# Calculated mean nearest-neighbour distance and band gap of crystals that contain lead

We look at the mean nearest-neighbour distance and band gap of 8 crystals that contain lead. The numbers are calculated, not measured. The method is revTPSS, and the program is VASP.

```
crystal,structure,mean nearest-neighbour distance (Å),band gap (eV)
RbPbI2Br,Pmmm,3.3046,2.3
Pb3Te2Se,I4/mmm,3.1363,0.5
Au2Pb,cubic Laves,2.9769,0.0
VPb2,P6_222,2.9667,0.0
MgPbTeSe,P3m1,2.7814,1.1
GeSn2Pb4C,P-4m2,2.6679,0.0
BaSn2PbO6,I4mm,2.1856,1.2
PbZrO3,P4mm,2.1490,2.2
```

In this table, knowing the mean nearest-neighbour distance of a crystal tells us little about its band gap. BaSn2PbO6 and PbZrO3 are a useful pair. They share nearly the same mean nearest-neighbour distance (2.1856 Å and 2.1490 Å). Yet their band gap is clearly different (1.2 eV and 2.2 eV).